### Calculated change in volume per atom and maximum gap near the Fermi level across point defects in crystals that contain oxygen

We run SIESTA with PBEsol on 8 point defects in crystals that contain oxygen and report their calculated change in volume per atom and maximum gap near the Fermi level in the table.

| crystal | crystal structure | defect | change in volume (%) | max. gap near the Fermi level (eV) |
|---|---|---|---|---|
| AlGaAg2O4 | P-3m1 | Sc-doped, cell of 32 atoms | 2.6 | 1.00 |
| BiSbO4 | Cmmm | F-doped, cell of 24 atoms | 2.2 | 0.29 |
| Ta2O5 | Pmmn | 10% N | 0.8 | 0.63 |
| LiScBi2O7 | C2 | 4.76% N | 0.5 | 0.35 |
| ScInCu2O4 | P2/m | Cd-doped, cell of 32 atoms | 0.2 | 1.57 |
| MgZnO2 | P3m1 | Al-doped, cell of 36 atoms | 0.1 | 1.50 |
| NaNO3 | R-3c | Mg-doped, cell of 40 atoms | −3.4 | 2.80 |
| Ba2H3NO6 | P-62m | Y-doped, cell of 24 atoms | −9.5 | 2.83 |

Crystals with a larger change in volume per atom mostly have a smaller maximum gap near the Fermi level. One exception involves Sc-doped AlGaAg2O4 and LiScBi2O7 with 4.76% N. The change in volume per atom of Sc-doped AlGaAg2O4 is larger (2.6 % against 0.5 %), but its maximum gap near the Fermi level is larger (1.00 eV against 0.35 eV). The change in volume per atom ranges from −9.5 % for Y-doped Ba2H3NO6 to 2.6 % for Sc-doped AlGaAg2O4.